### Calculated minimum direct gaps of crystals of space group Cm

This page gathers minimum direct gaps for 11 crystals of space group Cm. None of these numbers are measured. They come from SCAN calculations run in VASP 6.6.1. Before running these calculations, we relaxed all structures with r2SCAN. We list the mean atomic mass for reference. It is obtained from the formula alone.

| crystal | minimum direct gap (eV) | mean atomic mass (u) |
|---|---|---|
| Hf4TeSe2S5 | 0.284 | 96.65 |
| Sn4TeSe2S5 | 0.320 | 76.72 |
| AlIn3As4 | 0.431 | 83.89 |
| Si7Sn | 0.606 | 39.41 |
| AlIn3N4 | 0.677 | 53.43 |
| MgZn2Te2Se | 1.339 | 81.54 |
| AlIn3P4 | 1.550 | 61.92 |
| InAlN2 | 1.580 | 42.45 |
| Al3Ga2In3P8 | 1.756 | 50.79 |
| Al6AsP5 | 2.062 | 32.64 |
| Lu2NbAlO7 | 4.580 | 52.89 |

Lu2NbAlO7 comes out on top in minimum direct gap, at 4.580 eV, while Hf4TeSe2S5 sits at the bottom with 0.284 eV. If you compare pairs of crystals, the one with the larger minimum direct gap mostly has the lower mean atomic mass. Compare AlIn3P4 with Si7Sn: AlIn3P4 has a larger minimum direct gap (1.550 eV versus 0.606 eV), and still its mean atomic mass of 61.92 u is higher than the 39.41 u of Si7Sn. We see the same kind of exception with Lu2NbAlO7 and InAlN2. With 4.580 eV, Lu2NbAlO7 has a larger minimum direct gap than InAlN2 at 1.580 eV, but Lu2NbAlO7 has a mean atomic mass of 52.89 u, which is higher than the 42.45 u found for InAlN2. Replacing one element by the next heavier member of its group gives no steady trend in minimum direct gap: AlIn3N4 0.677 eV, AlIn3P4 1.550 eV, AlIn3As4 0.431 eV. The mean minimum direct gap is 1.805 eV for the 7 crystals that contain aluminium and 0.637 eV for all others.